**A look at formation energy and volume per atom across crystals that contain zirconium**

This table lists formation energy and volume per atom for 6 crystals that contain zirconium, all calculated with PET-OMAD-S in UPET.

```
crystal   structure  formation energy (eV/atom)  volume per atom (Å³)
ZrNb2N3       P-3m1                      -1.439                  10.9
ZrTaNbN3       Imm2                      -1.429                  10.9
ZrNb3C4        R-3m                      -0.732                  11.4
Zr3Al4C6       R-3m                      -0.487                  12.0
Zr2Ir        I4/mcm                      -0.663                  19.6
ZrSi3Ge4       P3m1                       0.175                  22.9
```

There's a general trend here: the larger the volume per atom, the higher the formation energy, more or less. One exception is Zr2Ir against Zr3Al4C6: Zr2Ir has the larger volume per atom (19.6 Å³ versus 12.0 Å³), but its formation energy is lower, -0.663 eV/atom versus -0.487 eV/atom. The highest formation energy in the table belongs to ZrSi3Ge4, at 0.175 eV/atom, and the lowest to ZrNb2N3, at -1.439 eV/atom. Averaged over the 3 crystals that contain niobium, formation energy comes to -1.200 eV/atom. For all the others it's -0.325 eV/atom.